For 9 films that contain gallium, the surface energy and maximum atomic spin moment given here come from PBEsol calculations run in Quantum ESPRESSO.

```
crystal,crystal structure,film,surface energy (J/m²),max. spin moment of an atom (μB)
VGaSb(0001),P3_112,11.6 Å,1.164,1.852
GaFe2N(100),P2_1,4.1 Å,1.394,2.050
MnGa(001),P2_13,4.7 Å,1.395,2.603
TiMnGa2(110),Pmmm,6.6 Å,1.462,2.901
GaNi3(111),Cu3Au type,4.1 Å,1.980,0.421
MnGaCo2(110),Heusler,6.0 Å,2.431,3.056
V4GaS8(001),F-43m,4.8 Å,0.452,0.610
MnGaNi2(100),I4/mmm,7.5 Å,2.127,3.649
GaFe2Co3(110),P4/mmm,6.0 Å,2.308,2.799
```

- Where the maximum atomic spin moment is larger, the surface energy is mostly higher too.
- GaFe2N(100) and GaNi3(111) go against this tendency: GaFe2N(100) has the larger maximum atomic spin moment (2.050 μB against 0.421 μB), yet its surface energy is lower (1.394 J/m² against 1.980 J/m²).
- Averaged over the 4 crystals that contain manganese, the maximum atomic spin moment is 3.052 μB, compared with 1.546 μB for the rest.
- The maximum atomic spin moment ranges from 0.421 μB for GaNi3(111) to 3.649 μB for MnGaNi2(100).